This entry gives defect formation energy, outward shift of the neighbours and maximum gap near the Fermi level for 8 point defects in crystals that contain zinc. The values come from r2SCAN calculations in the unnamed code.

| crystal | crystal structure | defect | defect formation energy (eV) | mean outward shift of neighbours (Å) | max. gap near the Fermi level (eV) |
|---|---|---|---|---|---|
| Zn3Hg2Se5 | Imm2 | Zn-on-Hg antisite, cell of 30 atoms | -1.133 | -0.17 | 0.7 |
| MgZnCd2S4 | Pm | S vacancy (next to 3 Cd and 1 Mg), cell of 31 atoms | 2.638 | -0.14 | 2.5 |
| Mg2ZnCdTe4 | Cm | Te vacancy (next to 3 Mg and 1 Zn), cell of 31 atoms | 3.845 | -0.20 | 1.4 |
| MgZnO2 | P3m1 | O vacancy (next to 4 Zn), cell of 31 atoms | 4.249 | -0.18 | 2.5 |
| Zn4SeS3 | P-43m | S vacancy, cell of 31 atoms | 4.249 | -0.30 | 2.1 |
| ZnCd3O4 | P-43m | Cd vacancy, cell of 31 atoms | 5.401 | 0.16 | 0.4 |
| ZnBe5O6 | Cm | O vacancy (site 1 of 6), cell of 35 atoms | 8.038 | 0.00 | 3.3 |
| Zn3TeO6 | R3 | Te vacancy, cell of 39 atoms | 12.005 | 0.26 | 1.5 |

No clear trend connects defect formation energy with maximum gap near the Fermi level for these crystals. Neutral defects only. Atoms added or removed come from or go to the pure elements.